# Crystals of space group P6_3/mmc that contain carbon: calculated density, formation energy and volume per atom

We calculated density, formation energy and volume per atom for 13 crystals of space group P6_3/mmc that contain carbon. The method was PET-OMat-S, and the program was UPET. The formula of each crystal fixes its mean atomic mass. The calculations play no part in it.

```
crystal  mean atomic mass (u)  density (g/cm³)  formation energy (eV/atom)  volume per atom (Å³)
Ti2GeC                  45.09             5.57                       -0.84                 13.44
Nb2AlC                  56.20             6.30                       -0.53                 14.82
Nb3AlC2                 54.95             6.66                       -0.55                 13.71
ScAl3C3                 23.13             3.28                       -0.41                 11.72
Ti2CS                   34.95             4.64                       -1.28                 12.51
Be3GeC2                 20.61             3.80                        0.48                  9.02
ZrNb2C                  72.26             7.24                       -0.30                 16.56
Nb2CS                   57.47             6.81                       -0.82                 14.01
NbW2C3                  82.77            10.93                       -0.05                 12.57
Ti2AlC                  33.68             3.99                       -0.74                 14.00
Hf2TlC                 143.34            13.23                       -0.65                 17.99
Cr2AlC                  35.75             5.35                       -0.22                 11.10
AlMo3C2                 56.48             7.55                       -0.11                 12.42
```

The volume per atom ranges from 9.02 Å³ for Be3GeC2 to 17.99 Å³ for Hf2TlC. Crystals with a higher mean atomic mass mostly have a larger volume per atom as well. The tendency does not hold for AlMo3C2 and Ti2AlC. AlMo3C2 has a higher mean atomic mass (56.48 u vs. 33.68 u). Its volume per atom is nonetheless smaller (12.42 Å³ vs. 14.00 Å³).